Calculated shear modulus and bulk modulus of crystals of space group P-62m

The following table holds the shear modulus and bulk modulus of 15 crystals of space group P-62m. The values come from calculations in UPET with PET-MAD-S 1.6.

\begin{tabular}{lrr}
\hline
crystal & shear modulus (GPa) & bulk modulus (GPa) \\
\hline
Y3GeF5 & 23.2 & 65 \\
LaGaPt & 27.2 & 83 \\
Na2V3TeS6 & 30.6 & 65 \\
TaAs & 31.9 & 125 \\
Ga2InAu3C3 & 33.6 & 121 \\
Ga2InHg3C3 & 34.6 & 85 \\
Ca3Ag3SbP2 & 35.9 & 61 \\
NaScAg2P2 & 36.2 & 69 \\
YAgGe & 49.2 & 84 \\
TaP & 51.3 & 143 \\
ScIrAs & 65.2 & 155 \\
ScRuB & 96.2 & 180 \\
TiRuC & 135.6 & 265 \\
TaN & 175.2 & 277 \\
Hf3Ti2MoN6 & 194.0 & 249 \\
\hline
\end{tabular}

Crystals with a higher bulk modulus tend to have a higher shear modulus. LaGaPt and Ca3Ag3SbP2 depart from this tendency. The bulk modulus of LaGaPt is higher (83 GPa against 61 GPa), but its shear modulus is lower (27.2 GPa against 35.9 GPa). The comparison of TaAs with NaScAg2P2 gives a further exception. Although the bulk modulus of TaAs is higher (125 GPa against 69 GPa), its shear modulus is lower than that of NaScAg2P2 (31.9 GPa against 36.2 GPa). The bulk modulus ranges from 61 GPa for Ca3Ag3SbP2 to 277 GPa for TaN.